# Calculated electron affinity and minimum direct gap of sheets that contain platinum

The table lists the electron affinity and minimum direct gap of 7 sheets that contain platinum, calculated with rev-vdW-DF2 in CP2K. The crystal structures used here had been relaxed beforehand with PBE+D3(BJ).

| crystal | form | electron affinity (eV) | minimum direct gap (eV) |
|---|---|---|---|
| PtSn2Se4S2 | single layer | 4.88 | 1.2 |
| HfPtS4 | 2 layers | 5.20 | 1.2 |
| Pt3SnSe6S2 | single layer | 4.66 | 1.1 |
| PtSeS | 3 layers | 4.85 | 0.6 |
| PtS2 | 3 layers | 4.92 | 1.1 |
| Pt2SnSe6 | single layer | 4.51 | 1.3 |
| PtSe2 | 2 layers | 4.71 | 0.8 |

Within this set of crystals, the minimum direct gap cannot be inferred from the electron affinity, since no clear connection between the two is present. Among the listed crystals, the electron affinity of HfPtS4 is largest and that of Pt2SnSe6 is smallest, with 5.20 eV and 4.51 eV respectively.